The table lists the net spin moment per atom, Fermi velocity and density of states near the Fermi level of 9 crystals that contain molybdenum, calculated with r2SCAN in VASP 6.6.1. The crystal structures were relaxed with PBEsol before these calculations. The mean atomic mass was obtained from the formula and is not an output of the runs.

```
crystal	structure	mean atomic mass (u)	net moment per atom (μB)	mean Fermi velocity (×10⁵ m/s)	DOS within 0.2 eV of the Fermi level (states/eV per atom)
Co2MoSi	Heusler	60.5	0.99	3.311	0.292
NiMoSi	half-Heusler	60.9	0.62	1.907	0.466
Co3Mo	Cu3Au type	68.2	0.28	3.033	0.498
Co2IrMo	P4/mmm	101.5	0.33	3.331	0.685
MnMoP2	P-3m1	53.2	0.51	4.242	0.455
CoMo	WC type	77.4	0.45	3.957	0.991
AlCu2Mo	F-43m	62.5	0.49	4.116	0.492
CoMoSi	half-Heusler	61.0	0.30	2.012	0.997
CrMoN2	R-3m	44.0	0.70	4.799	0.429
```

Compared pair by pair, the crystal whose density of states near the Fermi level is higher usually has the smaller net spin moment per atom. CoMo and Co3Mo run counter to this tendency. The density of states near the Fermi level of CoMo (0.991 states/eV per atom) exceeds that of Co3Mo (0.498 states/eV per atom), whereas the net spin moment per atom of CoMo (0.45 μB) is larger than that of Co3Mo (0.28 μB).